VASP 6.6.1 calculations at the LAK level supplied the mean nearest-neighbour distance, density of states near the Fermi level and density of the 8 crystals of space group P-3m1 collected here. The mean atomic mass is not a calculated result. It follows directly from the chemical formula.

| crystal | mean nearest-neighbour distance (Å) | DOS within 0.2 eV of the Fermi level (states/eV per atom) | density (g/cm³) | mean atomic mass (u) |
|---|---|---|---|---|
| SrAl2Si2 | 2.66 | 0.040 | 2.877 | 39.55 |
| Si2Sn | 2.49 | 0.196 | 3.859 | 58.29 |
| TiMo3N4 | 2.18 | 0.418 | 7.962 | 48.97 |
| Rh3Si2 | 2.43 | 0.244 | 8.473 | 72.98 |
| HfNb2C3 | 2.28 | 0.269 | 9.239 | 66.72 |
| Ga3Pt2 | 2.55 | 0.212 | 11.791 | 119.87 |
| Ta3Cu2 | 2.64 | 0.666 | 12.854 | 133.99 |
| Cu2Pt3 | 2.55 | 1.288 | 15.037 | 142.47 |

Crystals with a higher density tend to have a higher mean atomic mass as well. One pair that goes against it is TiMo3N4 and Si2Sn. Although TiMo3N4 has the higher density, 7.962 g/cm³ compared with 3.859 g/cm³, its mean atomic mass of 48.97 u is lower than the 58.29 u of Si2Sn. Si2Sn is the less dense of the two even though its atoms are heavier. The reason is that they take up more room, 25.08 Å³ per atom against 10.21 Å³ for TiMo3N4. Density is mean atomic mass divided by volume per atom, so the larger volume outweighs the greater mass. SrAl2Si2 has the lowest density in the set, 2.877 g/cm³, while that of Cu2Pt3 is the highest, at 15.037 g/cm³. Averaged over the 3 crystals that contain silicon, the density comes to 5.070 g/cm³. For the others it is 11.377 g/cm³.